**Density and minimum direct gap calculated for crystals that contain cadmium**

This table records the calculated density and minimum direct gap for 16 crystals that contain cadmium. All calculations were done with PBEsol in the unnamed plane-wave code.

```json
[
  {"crystal": "CdHClO", "structure": "P6_3mc", "density (g/cm³)": 4.63, "minimum direct gap (eV)": 2.437},
  {"crystal": "Mg2CdWO6", "structure": "Imm2", "density (g/cm³)": 4.92, "minimum direct gap (eV)": 1.819},
  {"crystal": "Mg2Cd3S5", "structure": "I-4m2", "density (g/cm³)": 3.81, "minimum direct gap (eV)": 1.768},
  {"crystal": "NaCdAgSiS4", "structure": "I-4", "density (g/cm³)": 3.67, "minimum direct gap (eV)": 1.757},
  {"crystal": "LiAlCd2Se4", "structure": "I-42m", "density (g/cm³)": 4.69, "minimum direct gap (eV)": 1.628},
  {"crystal": "CdSbS2Br", "structure": "C2/m", "density (g/cm³)": 5.26, "minimum direct gap (eV)": 1.582},
  {"crystal": "CdPbSe2", "structure": "P3m1", "density (g/cm³)": 6.05, "minimum direct gap (eV)": 1.524},
  {"crystal": "MgCdTe2", "structure": "P-4m2", "density (g/cm³)": 4.82, "minimum direct gap (eV)": 1.426},
  {"crystal": "ZnCdGe2P4", "structure": "I-4", "density (g/cm³)": 4.44, "minimum direct gap (eV)": 1.017},
  {"crystal": "Cd2Pb2TeS3", "structure": "R3m", "density (g/cm³)": 5.64, "minimum direct gap (eV)": 0.707},
  {"crystal": "Cd4Te3Se", "structure": "P-4m2", "density (g/cm³)": 5.81, "minimum direct gap (eV)": 0.517},
  {"crystal": "MgCd5Te3Se3", "structure": "P3m1", "density (g/cm³)": 5.42, "minimum direct gap (eV)": 0.350},
  {"crystal": "ZnCd2HgS4", "structure": "Cm", "density (g/cm³)": 5.87, "minimum direct gap (eV)": 0.343},
  {"crystal": "MgCdHg3S5", "structure": "Imm2", "density (g/cm³)": 6.06, "minimum direct gap (eV)": 0.342},
  {"crystal": "ZnCd3Te2Se2", "structure": "P3m1", "density (g/cm³)": 5.73, "minimum direct gap (eV)": 0.228},
  {"crystal": "Zn5CdO6", "structure": "P3m1", "density (g/cm³)": 5.97, "minimum direct gap (eV)": 0.175}
]
```

Of the crystals in the table, CdHClO had the largest minimum direct gap, at 2.437 eV, and Zn5CdO6 the smallest minimum direct gap, at 0.175 eV. Crystals with a larger minimum direct gap mostly had a lower density. The tendency did not hold for CdPbSe2 and MgCd5Te3Se3. Although the minimum direct gap of CdPbSe2 was larger (1.524 eV, compared with 0.350 eV), its density came out higher (6.05 g/cm³, compared with 5.42 g/cm³).